For 13 crystals of space group I4/mmm that contain ruthenium, the formation energy, mean nearest-neighbour distance and density of states near the Fermi level given below were calculated with r2SCAN using VASP.

| crystal | formation energy (eV/atom) | mean nearest-neighbour distance (Å) | DOS within 0.2 eV of the Fermi level (states/eV per atom) |
|---|---|---|---|
| ThRu2Si2 | −0.997 | 2.558 | 0.44 |
| Al3Ru2 | −0.778 | 2.544 | 0.24 |
| NbRu2 | −0.065 | 2.631 | 0.76 |
| NiRu2Si6 | −0.311 | 2.381 | 0.45 |
| BaRu2As2 | −0.822 | 2.633 | 0.34 |
| ThGa2Ru2 | −0.576 | 2.612 | 0.39 |
| Ru2Mo | 0.115 | 2.669 | 1.24 |
| GdRu2Si2 | −0.932 | 2.534 | 0.46 |
| Ni4Ru5 | 0.145 | 2.583 | 1.11 |
| Ru2MoSi6 | −0.286 | 2.494 | 0.41 |
| Ti2RuMo2 | −0.458 | 2.663 | 0.48 |
| Al4Co2RhRu | −0.773 | 2.503 | 0.24 |
| ThRu2Pb2 | 0.087 | 2.818 | 0.49 |

The formation energy and the density of states near the Fermi level tend to rise together: a higher formation energy usually means a higher density of states near the Fermi level. The tendency does not hold for ThGa2Ru2 and GdRu2Si2. Although ThGa2Ru2 has the higher formation energy, −0.576 eV/atom compared with −0.932 eV/atom, its density of states near the Fermi level of 0.39 states/eV per atom is lower than the 0.46 states/eV per atom of GdRu2Si2. The formation energy ranges from −0.997 eV/atom for ThRu2Si2 to 0.145 eV/atom for Ni4Ru5.